Crystals that contain nickel: net spin moments per atom

Listed below are 17 crystals that contain nickel together with their net spin moments per atom. The values come from MS2 calculations performed in VASP. All calculations start from structures relaxed with PBEsol. Of the quantities listed, the mean atomic mass is the one determined by the formula and not by the calculations.

```
crystal              mean atomic mass (u)  net moment per atom (μB)
CrNiAs (Pmm2)                       61.87                     0.936
Ni3Pt (Pmmm)                        92.79                     0.689
TiFe2Co2Ni7 (P-4m2)                 57.36                     1.058
Fe4Co2NiPd (Pmma)                   63.29                     1.934
Fe3CoNi2 (P3m1)                     57.31                     1.561
Fe2Co2Ni7Cu (P-4m2)                 58.66                     1.204
NiPt (R-3m)                        126.89                     0.564
FeNi (CsCl type)                    57.27                     1.775
FeNi2 (I4/mmm)                      57.74                     1.349
MnFeCoNi (Pmmm)                     57.10                     0.270
CrFe2Co2Ni7 (P-4m2)                 57.70                     1.232
MnFeNiPd (Pmmm)                     68.97                     0.000
NiCO3 (R-3c)                        23.74                     0.000
Fe2CoNi (Pmma)                      57.33                     1.907
MnFe2Co2Ni7 (P-4m2)                 57.95                     1.409
NiO (R-3m)                          37.35                     0.000
NiAsO3 (R3c)                        36.32                     0.386
```

Of the crystals in the table, 3 contain oxygen. Their mean net spin moment per atom is 0.129 μB, while that of the rest is 1.135 μB. The net spin moment per atom and the mean atomic mass appear to be unrelated for the crystals considered here.